### Elastic constant C13 and Young's modulus of crystals of four elements

For 9 crystals of four elements, the elastic constant C13 and Young's modulus below were calculated with rVV10 in the unnamed code.

| crystal | structure | C13 (GPa) | Young's modulus (GPa) |
|---|---|---|---|
| W3MoSe2S6 | P3m1 | 13.1 | 91.0 |
| VW3Se2S6 | P3m1 | 12.8 | 85.1 |
| TaMoTe2S2 | P3m1 | 13.4 | 67.1 |
| Cr2SiGeTe6 | R3 | 15.3 | 44.1 |
| GeSnSe2S2 | P3m1 | 21.6 | 42.1 |
| In2GeBi2Te7 | P-3m1 | 23.8 | 36.6 |
| GaTlSeS | P-6m2 | 14.1 | 35.8 |
| Zr2TeSe2S | P3m1 | 16.4 | 35.1 |
| GaAsP2Se6 | R3 | 10.4 | 18.8 |

In2GeBi2Te7 has the highest elastic constant C13 in the table (23.8 GPa), and GaAsP2Se6 has the lowest (10.4 GPa). No clear trend links elastic constant C13 and Young's modulus across these crystals. Averaged over the 3 crystals that contain germanium, the elastic constant C13 is 20.2 GPa. The remaining crystals average 13.4 GPa.